This table covers 13 point defects in crystals that contain aluminium. Their maximum shift of a host atom and outward shift of the neighbours were calculated with MACE-MPA-0+D3(BJ) using MACE 0.3.16.

```
crystal,crystal structure,defect,max. shift of a host atom (Å),mean outward shift of neighbours (Å)
LiAlO2,R-3m,"Li vacancy, cell of 51 atoms",0.085,0.05
AlGaCu2S4,I-4,"Al vacancy, cell of 31 atoms",0.136,-0.12
Al5GaSb2P4,Cm,"Sb vacancy (next to 4 Al), cell of 23 atoms",0.731,-0.23
AlInCdTe4,I-4,"Al-on-In antisite, cell of 35 atoms",0.167,-0.17
Al2Ga4AsP5,Pmm2,"P vacancy (site 1 of 5), cell of 47 atoms",0.463,-0.43
Mg2Al3GaO8,Cm,"Mg vacancy (site 2 of 2), cell of 27 atoms",0.135,0.10
ScAlN2,P4/mmm,"Sc vacancy, cell of 31 atoms",0.076,0.03
AlInCu2O4,P-3m1,"O vacancy (next to 3 Al and 1 Cu), cell of 31 atoms",0.383,-0.04
Al2InP3,Imm2,"P vacancy (next to 2 Al and 2 In), cell of 29 atoms",0.551,-0.32
ScAlO3,R3c,"Al-on-Sc antisite, cell of 40 atoms",0.186,-0.12
Al2Ru,I4/mmm,"Ru-on-Al antisite, cell of 27 atoms",0.257,-0.01
Al7As6P,R3m,"P-on-Al antisite (site 3 of 7), cell of 56 atoms",0.058,-0.04
AlGa2In5Sb8,Amm2,"In-on-Sb antisite (next to 2 Ga and 2 In), cell of 32 atoms",0.097,-0.03
```

The Sb vacancy in Al5GaSb2P4 shows the largest maximum shift of a host atom in the table (0.731 Å), while the P-on-Al antisite in Al7As6P shows the smallest (0.058 Å). A larger maximum shift of a host atom goes, on the whole, with a smaller outward shift of the neighbours. Against the trend, the Mg vacancy in Mg2Al3GaO8 combines a larger maximum shift of a host atom than the P-on-Al antisite in Al7As6P (0.135 Å versus 0.058 Å) with a larger outward shift of the neighbours (0.10 Å versus -0.04 Å). In the comparison of the O vacancy in AlInCu2O4 with the Al-on-In antisite in AlInCdTe4, too, the tendency does not hold. With 0.383 Å, the O vacancy in AlInCu2O4 has the larger maximum shift of a host atom of the two (the Al-on-In antisite in AlInCdTe4: 0.167 Å), yet its outward shift of the neighbours of -0.04 Å is larger than the -0.17 Å found for the Al-on-In antisite in AlInCdTe4.